The table lists the volume per atom and density of 9 crystals of space group P3m1, calculated with MACE-MPA-0 in MACE. Unlike the other columns, the mean atomic mass comes directly from the formula, not from the calculations.

```
crystal	volume per atom (Å³)	mean atomic mass (u)	density (g/cm³)
Pt5Ru2Si2Ge2	15.726	125.36	13.24
In3NiPd	19.459	101.91	8.70
Ge3Sn5Pb4	34.713	136.69	6.54
AlAuTe2	31.800	119.79	6.25
Zn3Hg3SeS5	24.047	86.43	5.97
ZnCdTe2	33.239	108.25	5.41
VSi2SnC2	14.793	41.64	4.67
Al2InP3	22.547	43.62	3.21
Sc2CS	19.229	33.50	2.89
```

Crystals with a higher density tend to have a higher mean atomic mass as well. Compared with AlAuTe2, In3NiPd has a higher density, 8.70 g/cm³ against 6.25 g/cm³, and nevertheless a lower mean atomic mass, 101.91 u against 119.79 u. Comparing AlAuTe2 with In3NiPd, the former has the heavier atoms yet the lower density. The difference in volume per atom, 31.800 Å³ versus 19.459 Å³, explains this.